Computed mean nearest-neighbour distance and maximum zone-centre phonon frequency without LO shift, crystals of four elements

Entries: 11 crystals of four elements. Columns: mean nearest-neighbour distance and maximum zone-centre phonon frequency without LO shift, as calculated with MACE-MPA-0+D3(BJ) in MACE.

| crystal | structure | mean nearest-neighbour distance (Å) | max. phonon at Γ, no LO shift (cm⁻¹) |
|---|---|---|---|
| HfPtSe2S2 | P2/m | 2.50 | 305.18 |
| ZnAl4CdO8 | F-43m | 1.94 | 809.47 |
| Zn3BeCd4Se8 | Pm | 2.45 | 477.40 |
| ScAl2InS6 | Cm | 2.36 | 427.96 |
| LuNbSi2O8 | I-4m2 | 1.72 | 1019.69 |
| Si2SnCO8 | P3m1 | 1.54 | 1205.70 |
| Ba3Ti2SnO9 | Amm2 | 2.11 | 700.91 |
| NaLaZr2O6 | Cm | 2.14 | 792.52 |
| Sr3ZrHfO7 | I4mm | 2.20 | 743.12 |
| ZrSnPb2O6 | Amm2 | 2.15 | 731.20 |
| Al2Ga3As4P | R3m | 2.43 | 358.82 |

HfPtSe2S2 has the largest mean nearest-neighbour distance (2.50 Å), Si2SnCO8 the smallest (1.54 Å). In most cases a larger mean nearest-neighbour distance comes with a lower maximum zone-centre phonon frequency without LO shift. Sr3ZrHfO7 and Ba3Ti2SnO9 run against this: Sr3ZrHfO7 has the larger mean nearest-neighbour distance (2.20 Å against 2.11 Å), yet its maximum zone-centre phonon frequency without LO shift is higher, 743.12 cm⁻¹ against 700.91 cm⁻¹.